For 11 films that contain silicon, work function, surface energy, density of states near the Fermi level and mean nearest-neighbour distance were calculated with r2SCAN using the unnamed code. The results are given below.

| crystal | crystal structure | film | work function (eV) | surface energy (J/m²) | DOS within 0.2 eV of the Fermi level (states/eV per atom) | mean nearest-neighbour distance (Å) |
|---|---|---|---|---|---|---|
| TiPtSi2(010) | Pmc2_1 | 14.0 Å | 4.85 | 1.4 | 0.53 | 2.40 |
| NiSi(001) | P2_13 | 9.0 Å | 4.80 | 0.9 | 0.28 | 2.31 |
| TiNiSi4(11-20) | R-3m | 5.5 Å | 4.73 | 1.6 | 0.49 | 2.33 |
| ZrNi2Si2(100) | I4/mmm | 9.3 Å | 4.60 | 2.4 | 0.66 | 2.34 |
| ZrHfCo4Si4(010) | C2/m | 5.5 Å | 4.54 | 2.8 | 0.93 | 2.31 |
| TiSiGe(110) | F222 | 8.4 Å | 4.00 | 2.0 | 0.51 | 2.53 |
| LaNi2SiSn(100) | I4mm | 6.4 Å | 3.59 | 1.3 | 0.74 | 2.42 |
| MgSi(010) | P-1 | 5.8 Å | 3.16 | 0.8 | 0.29 | 2.55 |
| BaSi2(11-20) | CdI2 type | 10.2 Å | 2.97 | 0.5 | 0.27 | 2.74 |
| Hf2Si(100) | I4/mcm | 6.5 Å | 2.87 | 2.8 | 0.72 | 2.68 |
| LaNiSi(100) | I4_1md | 4.2 Å | 2.59 | 1.3 | 0.87 | 2.46 |

The work function ranges from 2.59 eV for LaNiSi(100) to 4.85 eV for TiPtSi2(010). A larger work function mostly goes with a smaller mean nearest-neighbour distance in this table. The tendency does not hold for TiPtSi2(010) compared with ZrHfCo4Si4(010). With work function values of 4.85 eV and 4.54 eV, their mean nearest-neighbour distances are 2.40 Å and 2.31 Å, so the mean nearest-neighbour distance of TiPtSi2(010) is larger. Of the crystals listed, 3 contain titanium. Their mean work function is 4.53 eV, against 3.64 eV for the others.